**Calculated distance to the site's neighbours and change in volume per atom for point defects in crystals that contain silicon**

The table below lists the distance to the site's neighbours and change in volume per atom of 10 point defects in crystals that contain silicon, calculated with PBEsol in VASP.

```
crystal  crystal structure                                                               defect  mean distance to neighbours (Å)  change in volume (%)
TiSi                  Pnma                                                             12.5% Hf                             2.66                   2.1
V3Si                 Pm-3n                                                             12.5% Zn                             2.65                   0.5
WMoSi4              P2_1/m                                           Al-doped, cell of 24 atoms                             2.63                   0.7
Si7Ge                 R-3m                   14.3% As, +0.8% biaxial strain in the (0001) plane                             2.58                   0.2
Si2Sn                 F222  As-doped, +1.6% biaxial strain in the (110) plane, cell of 30 atoms                             2.51                   0.4
SiGe2Sn               P3m1                                                              16.7% P                             2.48                  -1.1
Si7Sn                P-43m                                           Ga-doped, cell of 32 atoms                             2.41                   0.4
Si2GeC              Pmn2_1                                                             12.5% In                             2.22                   5.4
SiSnC2                P3m1                                           In-doped, cell of 48 atoms                             2.16                  -0.1
SiC                    R3m                                                             14.3% Ga                             2.00                   2.5
```

At the top of the range for change in volume per atom is Si2GeC with 12.5% In, with 5.4 %. At the bottom is SiGe2Sn with 16.7% P, with -1.1 %. Knowing the distance to the site's neighbours of a crystal in this table tells us little about its change in volume per atom. The 3 crystals that contain carbon have a mean change in volume per atom of 2.6 %, compared with 0.5 % for the others.